Below are 9 crystals that contain germanium with their volumes per atom. The values come from calculations with r2SCAN, run in the unnamed plane-wave code. The mean atomic mass was not calculated with the other values. It is taken from the formula.

| crystal | structure | volume per atom (Å³) | mean atomic mass (u) |
|---|---|---|---|
| TlGe2 | P6/mmm | 26.34 | 116.5 |
| Ge2Sn | P-3m1 | 27.00 | 88.0 |
| MoGe2 | I4/mmm | 15.04 | 80.4 |
| GeBr | CsCl type | 23.43 | 76.3 |
| BaAlGeH | P3m1 | 21.53 | 59.5 |
| V3Ge | Pm-3n | 13.30 | 56.4 |
| Mg2Ge | antifluorite | 21.51 | 40.4 |
| Si3Ge | P3m1 | 20.71 | 39.2 |
| Si3Ge3N8 | P-6 | 11.31 | 29.6 |

The mean atomic mass and the volume per atom tend to go together. A higher mean atomic mass usually comes with a larger volume per atom. Not every pair fits. For MoGe2 the mean atomic mass is 80.4 u, for BaAlGeH it is 59.5 u, so MoGe2 has the higher mean atomic mass. Its volume per atom, 15.04 Å³, is still smaller than that of BaAlGeH, 21.53 Å³. The volume per atom is largest for Ge2Sn (27.00 Å³) and smallest for Si3Ge3N8 (11.31 Å³).